**Table of electron affinity and ionisation energy for films that contain tin**

11 films that contain tin were calculated with HSEsol in VASP. The table gives their electron affinity and ionisation energy. Before the calculations, each structure was relaxed using PBEsol.

```
crystal         crystal structure              film  electron affinity (eV)  ionisation energy (eV)
SnC(10-10)                 P6_3mc   9.2 Å, H-capped                    2.35                   5.058
SiGeSn2(11-20)                R3m   8.6 Å, H-capped                    3.41                   4.918
Si3Sn(11-20)                  R3m   8.1 Å, H-capped                    3.37                   5.081
Si2Ge3Sn(010)                Imm2  18.2 Å, H-capped                    3.54                   4.567
Ge2SnSe3(010)                  Cm             4.0 Å                    3.74                   5.308
Sn2Sb2Te5(010)                 Cm             6.2 Å                    3.81                   4.590
SnF2(001)              P2_12_12_1            16.3 Å                    2.07                   6.324
SiGeSn(100)                  C2/m  12.4 Å, H-capped                    3.75                   4.801
Sn3N4(0001)                P6_3/m             8.6 Å                    5.55                   6.520
ZnSnSb2(110)                I-42d             6.7 Å                    4.81                   4.917
Sn2TeSe(11-20)               R-3m             4.3 Å                    3.56                   5.143
```

Ionisation energy and electron affinity look unrelated across these entries.